Band gap and volume per atom for a set of crystals that contain lead

I run r2SCAN calculations in VASP 6.6.1 for 13 crystals that contain lead, and the table shows the resulting band gap and volume per atom.

```
crystal        structure  band gap (eV)  volume per atom (Å³)
SiPbO4             F-43m           1.28                 24.43
Cd3PbSe2S2        I4/mmm           0.00                 23.27
Au12Pb3Sb           Fmm2           0.00                 20.99
Cs2SnPbBr4Cl2     I4/mmm           1.33                 38.91
LaNbAlPbO6         F-43m           0.00                 12.07
BaTi2PbO6         P4/mmm           2.24                 12.45
Li4PbP2             R-3m           0.00                 19.08
Si3Ge2PbN8            Pm           1.83                 12.12
Mo3PbO8             Immm           0.00                 12.55
TiNiGePb          Pmn2_1           0.00                 18.40
Pb8TeSe3S4            Pm           0.60                 28.68
Zr2Pb4Sb2O13        Imm2           1.92                 14.57
Zn2PbTe2Se            Cm           0.70                 30.79
```

Sorting by volume per atom does not bring the band gap into any clear order in this set.